Here we collect the minimum direct gaps of 12 crystals that contain oxygen. The values come from calculations with HSEsol, run in VASP. Before these calculations, the structures were relaxed with a different method, PBE. The mean atomic mass is set by the formula of each crystal. The calculations do not affect it.

```
crystal              minimum direct gap (eV)  mean atomic mass (u)
TiGeO3 (Amm2)                           3.47                  33.7
HfTi3O8 (P3m1)                          4.90                  37.5
HfO2 (P4_2/mnm)                         5.41                  70.2
ZrTiO4 (P2/c)                           4.28                  33.8
HfTiO4 (Pmma)                           5.33                  48.4
Ti2N2O (Cc)                             2.53                  27.9
Ti2SnPb3O9 (P4/mmm)                     2.95                  65.3
ScTaPb2O6 (Amm2)                        3.88                  73.6
BaHf2PbO6 (P4/mmm)                      4.69                  79.8
Hf2GeSnO8 (Cmm2)                        3.90                  56.4
BaSn3Pb2O9 (P4/mmm)                     2.69                  70.1
InCu7O4 (P2/m)                          1.64                  52.0
```

In this set, the minimum direct gap does not follow the mean atomic mass in any clear way. The minimum direct gap ranges from 1.64 eV for InCu7O4 to 5.41 eV for HfO2. Compare HfO2 and BaSn3Pb2O9. Their mean atomic mass is almost equal, at 70.2 u and 70.1 u. Their minimum direct gap differs, at 5.41 eV and 2.69 eV.